Calculated minimum optical phonon frequency and band gap of crystals of four elements

We report calculated minimum optical phonon frequency and band gap for 7 crystals of four elements. Calculations used PBE in the unnamed plane-wave code.

| crystal | structure | min. optical phonon at Γ (cm⁻¹) | band gap (eV) |
|---|---|---|---|
| Ba4Zr5SnO15 | Cmmm | -143.4 | 3.10 |
| K2MgMnF6 | C2/m | 81.1 | 2.46 |
| NaCa2Nb3O10 | P4/mmm | -136.7 | 1.66 |
| MgZn2WO6 | I4/m | -256.3 | 1.59 |
| YSc2Ga3N6 | Cm | -187.8 | 0.97 |
| Ba4MgCdSn2 | R-3m | 40.9 | 0.00 |
| Sn4Te2SeS | P2/m | -62.7 | 0.00 |

No clear relation between minimum optical phonon frequency and band gap is apparent in this set. Negative entries in the phonon table denote imaginary frequencies, which indicate that the structure is not stable in this form.